### Minimum direct gap and electron affinity for films that contain oxygen, as calculated

The table below lists the minimum direct gap and electron affinity of 6 films that contain oxygen, all calculated with PBEsol in CP2K 2026.2. The crystal structures used here had been relaxed beforehand with LDA.

```
crystal,crystal structure,film,minimum direct gap (eV),electron affinity (eV)
MgO(001),rock salt,10.4 Å,3.9,1.27
HfO2(010),P2_1/c,7.7 Å,2.0,1.58
ZrO2(100),P4_2/nmc,5.3 Å,2.6,2.11
LiNbO3(11-20),R3c,7.6 Å,2.7,4.62
InGaZnO4(11-20),R3m,4.9 Å,1.2,4.64
Cu3AgO2(110),Cmce,8.7 Å,0.3,5.35
```

The electron affinity ranges from 1.27 eV for MgO(001) up to 5.35 eV for Cu3AgO2(110). In most of the table, the electron affinity falls as the minimum direct gap rises, so that a larger minimum direct gap tends to come with a smaller electron affinity. One exception: LiNbO3(11-20) has a larger minimum direct gap than HfO2(010) (2.7 eV against 2.0 eV), while its electron affinity is larger (4.62 eV against 1.58 eV).